Table of minimum direct gaps for crystals that contain aluminium

The following table holds calculated minimum direct gaps for 7 crystals that contain aluminium. The calculations used HSE12s and were run in VASP. The crystal structures had been relaxed beforehand with HSE06. Only the mean atomic mass comes from the formula. It is not an outcome of the calculations.

```json
[
  {"crystal": "InAlN2 (Pna2_1)", "minimum direct gap (eV)": 2.98, "mean atomic mass (u)": 42},
  {"crystal": "ScAlIn2N4 (Cmmm)", "minimum direct gap (eV)": 2.37, "mean atomic mass (u)": 45},
  {"crystal": "AlSiP3 (Pnma)", "minimum direct gap (eV)": 1.86, "mean atomic mass (u)": 30},
  {"crystal": "ZnAlAsSe (R3m)", "minimum direct gap (eV)": 2.52, "mean atomic mass (u)": 62},
  {"crystal": "AlGaIn2N4 (Cmmm)", "minimum direct gap (eV)": 2.01, "mean atomic mass (u)": 48},
  {"crystal": "YAlIn2N4 (Cmmm)", "minimum direct gap (eV)": 1.65, "mean atomic mass (u)": 50},
  {"crystal": "AlCuTe2 (I-42d)", "minimum direct gap (eV)": 2.35, "mean atomic mass (u)": 86}
]
```

The minimum direct gap does not follow the mean atomic mass in any recognisable way within this table. No crystal here exceeds InAlN2 in minimum direct gap, and none falls below YAlIn2N4.